# Calculated elastic constant C33 and bulk modulus of crystals of space group P-4m2

The table lists the elastic constant C33 and bulk modulus of 13 crystals of space group P-4m2. All values come from calculations with SevenNet-l3i5 in SevenNet 0.13.0.

```
crystal	C33 (GPa)	bulk modulus (GPa)
Ga4BiSb3	41	24
Li2VSe2	47	31
In3AuP2Te2	71	46
La2MnFeSi2	74	61
Ga2SbP	80	58
GaInAs2	81	53
NbMnCo3Cu3	135	124
Sc2MnFeSi2	161	115
Mg3Ni8Pd	196	140
Lu2O3	230	127
MnCo4Ni3	245	162
NbVCo3Cu3	251	216
Co3Ni3Ru2	318	237
```

As a rule, the bulk modulus is higher where the elastic constant C33 is higher, with some exceptions. GaInAs2 runs against this trend. Its elastic constant C33 is higher than that of La2MnFeSi2 (81 GPa against 74 GPa), yet its bulk modulus is lower (53 GPa against 61 GPa).